### Effective electron mass and minimum direct gap of crystals that contain oxygen

Values of effective electron mass and minimum direct gap for 8 crystals that contain oxygen. They were calculated in CP2K 2026.2 with LDA. Before these calculations, all structures had been relaxed with PBE. Mean atomic mass comes from the formula alone, not from the calculations.

```
crystal    structure  electron mass (mₑ)  minimum direct gap (eV)  mean atomic mass (u)
MgZn4O5          R3m                 0.2                    0.798                  36.6
ZnCdSn2O6         R3                 0.1                    0.968                  51.1
LaAl2BiO6      I-42m                 0.3                    2.261                  49.8
Si2SnCO8          C2                 0.7                    2.757                  26.2
NaNO3           R-3c                 2.4                    3.168                  17.0
Sc2AlInO6         R3                 0.5                    3.308                  32.8
AlGaO3           R-3                 0.3                    3.759                  28.9
Sc2AlGaO6         R3                 0.6                    4.356                  28.3
```

For effective electron mass, the top value is 2.4 mₑ, for NaNO3. The bottom value is 0.1 mₑ, for ZnCdSn2O6. The mean atomic mass mostly runs against the effective electron mass. A larger effective electron mass tends to mean a lower mean atomic mass. Compare LaAl2BiO6 with MgZn4O5. LaAl2BiO6 has the larger effective electron mass (0.3 mₑ against 0.2 mₑ), but its mean atomic mass is higher (49.8 u against 36.6 u).